# Crystals with the rock-salt structure: mean nearest-neighbour distance and effective electron mass

For 9 crystals with the rock-salt structure, the mean nearest-neighbour distance and effective electron mass were calculated with WC, using ABINIT 10.8.3, and are given below.

| crystal | mean nearest-neighbour distance (Å) | electron mass (mₑ) |
|---|---|---|
| KBr | 3.29 | 0.4 |
| MgO | 2.11 | 0.3 |
| RbBr | 3.44 | 0.4 |
| TlCl | 3.16 | 0.3 |
| InCl | 3.13 | 0.3 |
| NaCl | 2.82 | 0.4 |
| LiCl | 2.54 | 0.5 |
| NaBr | 2.98 | 0.3 |
| CsF | 2.99 | 0.4 |

Sorting the crystals by mean nearest-neighbour distance did not bring the effective electron masses into any clear order. NaBr and CsF had nearly the same mean nearest-neighbour distance, 2.98 Å and 2.99 Å, but clearly different effective electron masses, 0.3 mₑ and 0.4 mₑ.